Films that contain sulfur compared by minimum direct gap, ionisation energy and electron affinity

This table contains calculated values of minimum direct gap, ionisation energy and electron affinity for 10 films that contain sulfur. All calculations were done in VASP 6.6.1 using HSE06. All structures used here had previously been relaxed with LDA.

```
crystal         crystal structure                     film  minimum direct gap (eV)  ionisation energy (eV)  electron affinity (eV)
NaLuS2(11-20)                R-3m                    3.8 Å                    4.144                    6.48                   2.333
PbS(001)                rock salt                    5.9 Å                    2.169                    4.64                   2.470
Mg4Se3S(11-20)                R3m                    6.2 Å                    3.750                    6.61                   2.874
Ga2S3(100)                   Imm2                    7.3 Å                    3.494                    7.09                   3.657
KMo3S3(0001)               P6_3/m                    4.4 Å                    0.832                    4.51                   3.688
CdHgSeS(11-20)               P3m1                    6.3 Å                    2.439                    6.26                   3.822
CdS(001)                rock salt                   16.2 Å                    2.482                    5.58                   4.402
IrSbS(100)                 Pmn2_1                    3.8 Å                    0.972                    5.10                   4.451
Cd2Pb3S5(001)                   –  15 Å, Cd at the surface                    1.214                    4.96                   4.800
GeS2(0001)                 P3_221                    9.2 Å                    2.417                    7.25                   4.960
```

The largest minimum direct gap in the table is that of NaLuS2(11-20), 4.144 eV, and the smallest is that of KMo3S3(0001), 0.832 eV. There is a tendency for the ionisation energy to be higher in crystals whose minimum direct gap is larger. This does not hold for NaLuS2(11-20) and GeS2(0001): NaLuS2(11-20) has the larger minimum direct gap of the two, 4.144 eV compared with 2.417 eV, while its ionisation energy of 6.48 eV is lower than the 7.25 eV of GeS2(0001).